## A table of surface energy, density of states near the Fermi level and mean nearest-neighbour distance for films with (110) faces

Each row of the table below is one of 9 films with (110) faces. The columns give the surface energy, density of states near the Fermi level and mean nearest-neighbour distance, which we calculated with optB88-vdW in SIESTA.

```
crystal,crystal structure,film,surface energy (J/m²),DOS within 0.2 eV of the Fermi level (states/eV per atom),mean nearest-neighbour distance (Å)
NiPtRu2(110),Pmmm,4.3 Å,2.184,1.70,2.546
CoNiCu(110),Imm2,10.1 Å,2.149,1.18,2.445
TiMoSi2(110),P2_1/m,9.2 Å,2.091,0.62,2.482
ZnCu(110),CsCl type,6.2 Å,1.630,0.36,2.544
RhO2(110),rutile,9.5 Å,1.551,0.81,1.963
YSb(110),rock salt,10.8 Å,1.256,0.35,3.051
Ni3Sn4(110),C2/m,11.4 Å,1.227,0.67,2.579
IrTe2(110),C2/m,9.3 Å,1.116,0.57,2.618
CdAg2(110),Immm,9.8 Å,0.922,0.34,2.951
```

The highest density of states near the Fermi level in the table belonged to NiPtRu2(110), with 1.70 states/eV per atom, and the lowest to CdAg2(110), with 0.34 states/eV per atom. As a rule, a higher surface energy went along with a higher density of states near the Fermi level in this table. The rule was a tendency, and it had exceptions. The trend did not hold for every pair. ZnCu(110) had the higher surface energy (1.630 J/m² against 1.227 J/m²), yet its density of states near the Fermi level (0.36 states/eV per atom) was lower than that of Ni3Sn4(110) (0.67 states/eV per atom). Averaged over the 3 crystals that contain nickel, the density of states near the Fermi level was 1.18 states/eV per atom. Averaged over the others, it was 0.51 states/eV per atom.